## Results for films that contain sulfur: electron affinity, ionisation energy and band gap

For 8 films that contain sulfur, electron affinity, ionisation energy and band gap were calculated with HSEsol using VASP 6.6.1. The results are given below. The geometries were taken from a previous relaxation with r2SCAN.

| crystal | crystal structure | film | electron affinity (eV) | ionisation energy (eV) | band gap (eV) |
|---|---|---|---|---|---|
| BaAg2SnS4(010) | I222 | 3.6 Å | 3.5 | 6.6 | 3.07 |
| Cu2GeS3(010) | Cc | 11.2 Å | 4.3 | 5.8 | 1.53 |
| InCdSbS(11-20) | R3m | 8.8 Å | 3.8 | 5.5 | 1.76 |
| YbS(001) | rock salt | 14.1 Å | 2.9 | 5.7 | 2.78 |
| K2S(111) | antifluorite | 4.3 Å | 1.1 | 3.8 | 2.67 |
| Cd2HgTeS2(11-20) | P3m1 | 8.6 Å | 4.2 | 6.1 | 1.93 |
| MgCdS2(11-20) | R3m | 8.1 Å | 3.6 | 7.0 | 3.38 |
| MgZn4S5(11-20) | R3m | 7.8 Å | 3.1 | 6.9 | 3.80 |

The data show a tendency for ionisation energy to increase with band gap: entries with a larger band gap mostly have a higher ionisation energy. Compared with Cu2GeS3(010), K2S(111) has a larger band gap (2.67 eV against 1.53 eV) but a lower ionisation energy (3.8 eV against 5.8 eV), contrary to the tendency.